We calculate the band gaps of 8 crystals of space group P4/mmm. We use PBE and run the calculations in GPAW 26.7.0. The table below shows the results. The geometries are those relaxed with r2SCAN, not with the method used for the values. The formula fixes the mean atomic mass. The calculations do not produce it.

| crystal | mean atomic mass (u) | band gap (eV) |
|---|---|---|
| InSb | 118.29 | 0.00 |
| HgCdSe2 | 117.74 | 0.00 |
| LuPb2AsO6 | 76.03 | 0.00 |
| LaNbPb2O6 | 74.22 | 0.00 |
| YNbPb2O6 | 69.22 | 1.15 |
| TiSnPb2O6 | 67.70 | 1.85 |
| ScNbPb2O6 | 64.83 | 1.43 |
| SrZrAl2O6 | 32.88 | 1.76 |

The table shows a trend. The band gap is usually smaller in crystals whose mean atomic mass is higher. An exception is TiSnPb2O6 against ScNbPb2O6: TiSnPb2O6 has the higher mean atomic mass of the two (67.70 u against 64.83 u), yet its band gap of 1.85 eV is larger than that of ScNbPb2O6 (1.43 eV). Replace one element by the next one down its group: ScNbPb2O6 1.43 eV, YNbPb2O6 1.15 eV, LaNbPb2O6 0.00 eV. The band gap decreases at each step.